# Minimum direct gap, ionisation energy and electron affinity of films that contain nitrogen

Given below are minimum direct gap, ionisation energy and electron affinity of 9 films that contain nitrogen, as calculated with PBE using CP2K 2026.2. Structures were relaxed beforehand with r2SCAN, not with the method used here.

```
crystal         crystal structure    film  minimum direct gap (eV)  ionisation energy (eV)  electron affinity (eV)
ScIn2N3(100)               Cmc2_1  10.7 Å                    1.383                    5.47                    4.24
ScAlIn2N4(010)                 Cm   5.1 Å                    0.954                    4.80                    3.86
YGaIn2N4(010)                  Cm   8.9 Å                    0.664                    4.37                    3.70
YN(001)                 rock salt  22.1 Å                    0.149                    3.19                    3.04
YSc2In3N6(100)               C2/m  13.9 Å                    1.778                    4.32                    2.98
Sc2AlN3(001)                 C2/m  17.7 Å                    0.889                    3.51                    2.87
MgSiN2(11-20)                R-3m   8.5 Å                    2.497                    4.82                    2.32
KCSN(010)                    Pbcm  16.4 Å                    4.214                    5.93                    1.76
BaCSNCl(010)               P2_1/m   9.3 Å                    4.093                    5.72                    1.68
```

At 5.93 eV, the ionisation energy of KCSN(010) is the highest in the table. The lowest is that of YN(001), at 3.19 eV. Where the minimum direct gap is larger, the ionisation energy is usually higher as well. The trend is not followed by YSc2In3N6(100) and ScAlIn2N4(010). The minimum direct gap of YSc2In3N6(100) is larger (1.778 eV, against 0.954 eV for ScAlIn2N4(010)), while the ionisation energy of YSc2In3N6(100), at 4.32 eV, is lower than the 4.80 eV of ScAlIn2N4(010). Averaged over the 3 crystals that contain yttrium, the ionisation energy is 3.96 eV. Over the remaining crystals it is 5.04 eV.